Using GPAW with rSCAN, we computed the density, formation energy and lattice parameter a of 7 crystals of the NiAs type. The table gives the values.

<table>
<tr><th>crystal</th><th>density (g/cm³)</th><th>formation energy (eV/atom)</th><th>a (Å)</th></tr>
<tr><td>SiGe</td><td>4.692</td><td>0.473</td><td>3.7687</td></tr>
<tr><td>SnSb</td><td>6.817</td><td>0.070</td><td>4.2602</td></tr>
<tr><td>GaP</td><td>4.938</td><td>-0.008</td><td>3.5998</td></tr>
<tr><td>PdSb</td><td>9.179</td><td>-0.420</td><td>4.1081</td></tr>
<tr><td>ZnSe</td><td>6.345</td><td>-0.504</td><td>3.7768</td></tr>
<tr><td>TiSb</td><td>6.430</td><td>-0.575</td><td>4.0403</td></tr>
<tr><td>CdSe</td><td>6.848</td><td>-0.606</td><td>4.0159</td></tr>
</table>

On the whole, the lattice parameter a tended to be larger where the density was higher. An exception to this was found in GaP compared with SiGe: 4.938 g/cm³ against 4.692 g/cm³ for the density, which is higher for GaP, but 3.5998 Å against 3.7687 Å for the lattice parameter a, which is smaller for GaP. Averaged over the 3 crystals that contain antimony, the lattice parameter a was 4.1362 Å. For the remaining crystals the mean was 3.7903 Å. Of the crystals in the table, SnSb had the largest lattice parameter a (4.2602 Å) and GaP the smallest lattice parameter a (3.5998 Å).